### Overview of antimony-doped crystals with calculated distance to the site's neighbours, substitution energy and change in volume per atom

The values in this table come from MACE-MPA-0 calculations in MACE and cover the distance to the site's neighbours, substitution energy and change in volume per atom of 10 antimony-doped crystals.

| crystal | crystal structure | defect | mean distance to neighbours (Å) | substitution energy (eV) | change in volume (%) |
|---|---|---|---|---|---|
| Hf3TiO8 | P-43m | Sb-doped, cell of 48 atoms | 1.9307 | 5.23 | 0.86 |
| Si3N4 | P6_3/m | Sb-doped, cell of 28 atoms | 1.9595 | 5.70 | 3.84 |
| TiSiO4 | P2 | Sb-doped, cell of 36 atoms | 1.9718 | 6.24 | -1.27 |
| In2Si2O7 | Fd-3m | Sb-doped, cell of 44 atoms | 2.0078 | 4.24 | 3.67 |
| Ag2HgSiSe2S2 | C2 | Sb-doped, cell of 32 atoms | 2.5585 | 1.05 | 1.03 |
| NiSi | Pnma | Sb-doped, cell of 32 atoms | 2.5687 | 1.31 | 2.72 |
| KMgAs | P6_3mc | Sb-doped, cell of 24 atoms | 2.7450 | 0.62 | 0.18 |
| NbCu3Se4 | P-42m | Sb-doped, −3% biaxial strain in the (001) plane, cell of 32 atoms | 2.7508 | 3.95 | 1.05 |
| CuAuSnBi | P3m1 | Sb-doped, cell of 36 atoms | 2.8772 | 0.10 | 0.09 |
| HgTe | P3_121 | Sb-doped, cell of 24 atoms | 2.9960 | 0.21 | -0.87 |

The substitution energy ranges from 0.10 eV for Sb-doped CuAuSnBi to 6.24 eV for Sb-doped TiSiO4. A higher substitution energy tends to go with a smaller distance to the site's neighbours in this table.

The tendency does not hold between Sb-doped TiSiO4 and Sb-doped Hf3TiO8: the substitution energy is 6.24 eV for Sb-doped TiSiO4 and 5.23 eV for Sb-doped Hf3TiO8, but the distance to the site's neighbours is 1.9718 Å for Sb-doped TiSiO4 and 1.9307 Å for Sb-doped Hf3TiO8, so Sb-doped TiSiO4 has the larger distance to the site's neighbours. The comparison of Sb-doped NbCu3Se4 with Sb-doped Ag2HgSiSe2S2 gives another counterexample. Although Sb-doped NbCu3Se4 has the higher substitution energy of the two (3.95 eV against 1.05 eV), its distance to the site's neighbours is larger than that of Sb-doped Ag2HgSiSe2S2, at 2.7508 Å against 2.5585 Å. The 3 crystals that contain oxygen have a mean substitution energy of 5.24 eV, the others a mean of 1.85 eV. Each defect is neutral, and its energy is given for exchange of atoms with the pure elements.